The table below gives the band gap and mean nearest-neighbour distance of 8 sheets that contain indium, calculated with PBE+D3(BJ) in CP2K.

```
crystal   band gap (eV)  mean nearest-neighbour distance (Å)
GaInSe2            1.60                                 2.58
InSb3Se6           0.61                                 2.79
GaInS2             1.97                                 2.45
GaInTe2            1.30                                 2.71
In4TeS3            1.85                                 2.59
InSb3Te6           0.28                                 3.00
InSb3S6            0.89                                 2.65
GaIn3S4            1.81                                 2.47
```

Crystals with a larger band gap tend to have a smaller mean nearest-neighbour distance. The tendency does not hold for GaInTe2 and InSb3S6. Here the crystal with the larger band gap, GaInTe2 (1.30 eV against 0.89 eV), has the larger mean nearest-neighbour distance (2.71 Å against 2.65 Å). The mean band gap is 0.59 eV for the 3 crystals that contain antimony and 1.71 eV for the remainder. The largest band gap in the table belongs to GaInS2, at 1.97 eV, and the smallest to InSb3Te6, at 0.28 eV.